### Mean nearest-neighbour distance and density of crystals of space group I-4m2

Using VASP 6.6.1 with r2SCAN, I calculated the mean nearest-neighbour distance and density of 15 crystals of space group I-4m2, as listed below. The mean atomic mass was derived from the formula rather than from the runs.

| crystal | mean nearest-neighbour distance (Å) | mean atomic mass (u) | density (g/cm³) |
|---|---|---|---|
| SnBi2Te4 | 3.1357 | 149.6 | 7.0 |
| GeBiSbTe4 | 3.0189 | 130.5 | 6.6 |
| TlAgSe2 | 2.7463 | 117.5 | 7.7 |
| Si5GeC4 | 1.9432 | 26.1 | 3.6 |
| SnBiSbTe4 | 3.1062 | 137.1 | 6.5 |
| Si7C3 | 2.0896 | 23.3 | 2.6 |
| MgCd2Se3 | 2.6147 | 81.0 | 4.8 |
| Ga2GeTe4 | 2.7888 | 103.2 | 6.2 |
| Ge4SnC5 | 2.0063 | 46.9 | 6.1 |
| Al2GaN3 | 1.9002 | 27.6 | 4.3 |
| Ga2InSb3 | 2.6973 | 103.3 | 5.5 |
| PbBiSbTe4 | 3.1052 | 149.8 | 6.9 |
| GeBiSbS4 | 2.7009 | 75.9 | 5.3 |
| HfTiS4 | 2.4369 | 59.1 | 4.5 |
| GaIn2Sb2As | 2.6723 | 103.0 | 5.5 |

Of all the crystals in the table, SnBi2Te4 came out with the largest mean nearest-neighbour distance, 3.1357 Å, while Al2GaN3 came out with the smallest mean nearest-neighbour distance, 1.9002 Å. There was a general tendency for a larger mean nearest-neighbour distance to go with a higher mean atomic mass.

Si7C3 and Al2GaN3 did not fit this. The mean nearest-neighbour distance of Si7C3 was larger (2.0896 Å against 1.9002 Å), but its mean atomic mass was lower, 23.3 u against 27.6 u. GeBiSbS4 and GaIn2Sb2As broke the trend as well: GeBiSbS4 had the larger mean nearest-neighbour distance (2.7009 Å against 2.6723 Å), yet its mean atomic mass was lower than that of GaIn2Sb2As (75.9 u against 103.0 u).